Calculations with PBEsol in the unnamed code gave the formation energies of 8 crystals that contain antimony, which are listed here. The mean atomic mass is derived from the formula of each crystal and is not a calculated quantity.

| crystal | structure | formation energy (eV/atom) | mean atomic mass (u) |
|---|---|---|---|
| MgSiSbAs | I2_12_12_1 | −0.133 | 62.27 |
| Ga5Sb2As3 | Imm2 | −0.218 | 81.69 |
| Ga4BiSbAsP | Cm | −0.120 | 89.44 |
| In4SbAs3 | Amm2 | −0.140 | 100.73 |
| Ga2BiSb | R3m | −0.026 | 117.55 |
| Ge2BiSb3Te8 | Cm | −0.033 | 124.31 |
| In2CuAu2Sb | R3m | −0.054 | 134.81 |
| Ta5SbAs3 | Cm | −0.472 | 139.03 |

The formation energy varies without clear dependence on the mean atomic mass in this table. Averaged over the 5 crystals that contain arsenic, the formation energy is −0.217 eV/atom, against −0.038 eV/atom for the rest.